Using CP2K 2026.2 and PBE, we calculated the maximum zone-centre phonon frequency without LO shift, minimum optical phonon frequency and lattice parameter a for 7 crystals of space group P-3m1 that contain germanium, and the table shows the results. Mean atomic masses need no calculations of this kind, since the formula fixes them.

| crystal | mean atomic mass (u) | max. phonon at Γ, no LO shift (cm⁻¹) | min. optical phonon at Γ (cm⁻¹) | a (Å) |
|---|---|---|---|---|
| SiGe | 50.4 | 471 | 78.23 | 3.95 |
| SiGe3 | 61.5 | 379 | 54.40 | 4.02 |
| Ni2Ge3 | 67.1 | 193 | 77.10 | 3.98 |
| LaAl2Ge2 | 67.6 | 277 | 93.82 | 4.35 |
| Ge3Sn | 84.1 | 260 | 37.40 | 4.24 |
| Ge2PbSe3 | 98.2 | 177 | -74.18 | 4.13 |
| Rb2PtGe2 | 102.3 | 374 | 13.18 | 6.08 |

No crystal in the table exceeds the lattice parameter a of Rb2PtGe2, at 6.08 Å, and none falls below that of SiGe, at 3.95 Å. There is a clear tendency here for a larger lattice parameter a to come with a higher mean atomic mass. The trend does not hold for LaAl2Ge2 and Ge2PbSe3. With 4.35 Å against 4.13 Å, LaAl2Ge2 is the one whose lattice parameter a is larger, but its mean atomic mass is lower (67.6 u against 98.2 u). Imaginary phonon frequencies are written as negative values in the table below. Any such value is a sign that the structure cannot stay stable in this form.